Minimum optical phonon frequency, maximum zone-centre phonon frequency without LO shift, formation energy and density were calculated for 11 crystals of space group Pmm2 with PBEsol in VASP and are collected below.

| crystal | min. optical phonon at Γ (cm⁻¹) | max. phonon at Γ, no LO shift (cm⁻¹) | formation energy (eV/atom) | density (g/cm³) |
|---|---|---|---|---|
| CuAuIBr | -28.1 | 153.54 | -0.1283 | 7.17 |
| ZnAg6Sn | 65.9 | 174.08 | -0.0287 | 10.11 |
| Ga2In2Sb3As | 36.5 | 221.05 | -0.1082 | 5.61 |
| AgPtMo2 | 88.7 | 236.61 | 0.0817 | 13.48 |
| CuRu3 | 129.1 | 258.00 | 0.2408 | 11.73 |
| Ca3SbP | 66.0 | 271.72 | -0.8852 | 2.69 |
| In4BiSbP2 | 27.5 | 285.79 | -0.0394 | 5.81 |
| MgCdSeS | 62.6 | 333.54 | -0.9446 | 4.06 |
| Nb2AsP | 82.0 | 382.27 | -0.9164 | 7.41 |
| AlGa5As3P3 | 58.3 | 395.77 | -0.3685 | 4.49 |
| NbMoSiC | 114.0 | 643.06 | -0.1496 | 7.13 |

The highest formation energy belongs to CuRu3 (0.2408 eV/atom) and the lowest to MgCdSeS (-0.9446 eV/atom). In most rows a higher formation energy goes with a higher density. Counterexample: formation energy of Ga2In2Sb3As is higher than that of Nb2AsP (-0.1082 eV/atom, -0.9164 eV/atom), yet the density of Ga2In2Sb3As is lower (5.61 g/cm³, 7.41 g/cm³). 4 crystals contain phosphorus. Their mean formation energy is -0.5524 eV/atom, against -0.1481 eV/atom for the rest. Where the phonon table shows a negative frequency, the frequency is imaginary, and the structure is not stable in the form listed.